The table lists the Debye temperature and shear modulus of 16 crystals that contain nickel. All values were calculated with MACE-MPA-0 in MACE 0.3.16.

| crystal | structure | elastic Debye temperature (K) | shear modulus (GPa) |
|---|---|---|---|
| Ni3CuAg2Sn2 | Pm | 246 | 31 |
| Ni3Sn3Bi | Cm | 260 | 40 |
| NiCu3Pt2 | P-3m1 | 322 | 70 |
| CoNiPtSi6 | I4mm | 338 | 37 |
| CoNi2IrGe4 | Pm | 341 | 59 |
| Ni2PtRuSi2Ge2 | Pm | 364 | 63 |
| NiCu4 | R-3m | 366 | 55 |
| HfTaNi6 | P-6m2 | 392 | 88 |
| Fe5Ni4 | I4/mmm | 396 | 59 |
| Co5Ni2Si2Ge2 | P3m1 | 406 | 60 |
| Ni5Pd3B4 | Cm | 409 | 62 |
| Ni3Pd | Pmmm | 410 | 77 |
| Fe3Co2Ni6Pt | Pm | 433 | 86 |
| CoNiCu | C2 | 451 | 82 |
| FeCoNi5Pd | P4/mmm | 484 | 100 |
| MnFe2Ni | P4/mmm | 494 | 94 |

Of all entries, MnFe2Ni shows the highest Debye temperature (494 K). The lowest Debye temperature belongs to Ni3CuAg2Sn2 (246 K). The shear modulus and the Debye temperature tend to rise together. Some crystals do not follow this. NiCu3Pt2 has a higher shear modulus than Fe5Ni4, at 70 GPa against 59 GPa. Yet its Debye temperature is lower, at 322 K against 396 K. The mean Debye temperature is 452 K for the 4 crystals that contain iron. It is 359 K for the remaining ones.